Calculated density of states near the Fermi level and volume per atom of crystals of space group P-3m1

For 7 crystals of space group P-3m1, the density of states near the Fermi level and volume per atom were calculated with r2SCAN using VASP, and the results are gathered in the following table.

```json
[
  {"crystal": "Lu2MgC2", "DOS within 0.2 eV of the Fermi level (states/eV per atom)": 0.04, "volume per atom (Å³)": 15.1},
  {"crystal": "Al3Pt2", "DOS within 0.2 eV of the Fermi level (states/eV per atom)": 0.16, "volume per atom (Å³)": 15.9},
  {"crystal": "Al2PbC2", "DOS within 0.2 eV of the Fermi level (states/eV per atom)": 0.21, "volume per atom (Å³)": 14.3},
  {"crystal": "Ga2PN", "DOS within 0.2 eV of the Fermi level (states/eV per atom)": 0.32, "volume per atom (Å³)": 13.0},
  {"crystal": "ZnNiSn2", "DOS within 0.2 eV of the Fermi level (states/eV per atom)": 0.38, "volume per atom (Å³)": 19.0},
  {"crystal": "TaNb2CN2", "DOS within 0.2 eV of the Fermi level (states/eV per atom)": 0.42, "volume per atom (Å³)": 10.9},
  {"crystal": "Cr3NiBi4", "DOS within 0.2 eV of the Fermi level (states/eV per atom)": 0.43, "volume per atom (Å³)": 22.6}
]
```

For the crystals considered here, knowing the density of states near the Fermi level says little about the volume per atom, as no consistent relation between them can be seen. Taken as a group, the 3 crystals that contain carbon show a mean volume per atom of 13.4 Å³, compared with 17.6 Å³ for the others. The largest volume per atom in the table is found for Cr3NiBi4, namely 22.6 Å³, and the smallest for TaNb2CN2, namely 10.9 Å³.